### Calculated band gap and electron affinity for films that contain silicon

The table below covers 7 films that contain silicon. The band gap and electron affinity in it were calculated with HSE06@PBE, using GPAW 26.7.0. Just so it's clear, the relaxation of the structures was done earlier, with r2SCAN.

```
crystal          crystal structure                               film  band gap (eV)  electron affinity (eV)
Si2Ge2Cl(0001)                   –  13 Å, H-capped, Cl at the surface           1.12                   5.109
ZnSiP2(110)                  I-42d                              5.7 Å           0.91                   5.044
SiGeO4(010)                     Pc                             21.2 Å           4.94                   4.453
Si3Sn(100)                    C2/m                    9.9 Å, H-capped           1.56                   3.439
LaTaSiGeO8(100)              I-4m2                              6.9 Å           4.82                   3.422
SiGe(0001)                   P-6m2                    6.4 Å, H-capped           1.65                   3.243
Y2Si2O7(010)                P2_1/c                              5.4 Å           5.41                   2.016
```

Now compare electron affinity with band gap: crystals with a larger electron affinity mostly have a smaller band gap. If you compare SiGeO4(010) with SiGe(0001), it goes against the trend. SiGeO4(010) has the larger electron affinity (4.453 eV against 3.243 eV), and still its band gap (4.94 eV) is larger than that of SiGe(0001) (1.65 eV). The 3 crystals that contain oxygen have a mean band gap of 5.06 eV, and the rest have one of 1.31 eV.